The band gap and effective hole mass of crystals that contain chlorine

Calculations with r2SCAN in VASP give the band gap and effective hole mass for each of the 6 crystals that contain chlorine in the table. These calculations use structures that had already been relaxed with PBEsol.

```
crystal              band gap (eV)  hole mass (mₑ)
LiClO3 (Pnma)                  5.4           2.328
Ba2BiSbCl2O4 (Amm2)            3.5           3.087
Cs3Sb2Cl9 (P321)               2.4           0.860
K2ReCl6 (Fm-3m)                1.6           1.818
CuAgCl2 (R-3m)                 0.6           0.998
Cs2Sn2I3Cl3 (P-4m2)            0.4           0.045
```

No crystal in the table has a band gap above that of LiClO3, which is 5.4 eV, and none has one below that of Cs2Sn2I3Cl3, which is 0.4 eV. There is a general trend in the table. When the band gap is larger, the effective hole mass is in most cases larger as well. Not every pair follows the tendency. LiClO3 has the larger band gap (5.4 eV, compared with 3.5 eV for Ba2BiSbCl2O4), yet its effective hole mass is smaller (2.328 mₑ, compared with 3.087 mₑ).